# Formation energy and effective electron mass, computed for crystals of space group Amm2 that contain oxygen

For 9 crystals of space group Amm2 that contain oxygen, this entry gives formation energy and effective electron mass as obtained from PBEsol calculations in GPAW.

```
crystal    formation energy (eV/atom)  electron mass (mₑ)
MgZn3O4                       −1.7333               0.217
HfPbO3                        −2.5571               0.332
Ca2HfSnO6                     −2.7543               0.377
K3TaNb2O9                     −2.6512               0.445
BaSi2PbO6                     −2.3741               0.477
BaSrTi2O6                     −3.2095               0.614
NaLaHf2O6                     −3.2537               0.751
Zr2HfSiO8                     −3.1366               0.775
Ca2ZrTiO6                     −3.2108               0.778
```

MgZn3O4 shows the highest formation energy in the table (−1.7333 eV/atom), while NaLaHf2O6 shows the lowest (−3.2537 eV/atom). A larger effective electron mass goes, on the whole, with a lower formation energy. Against the trend, BaSi2PbO6 combines a larger effective electron mass than Ca2HfSnO6 (0.477 mₑ versus 0.377 mₑ) with a higher formation energy (−2.3741 eV/atom versus −2.7543 eV/atom).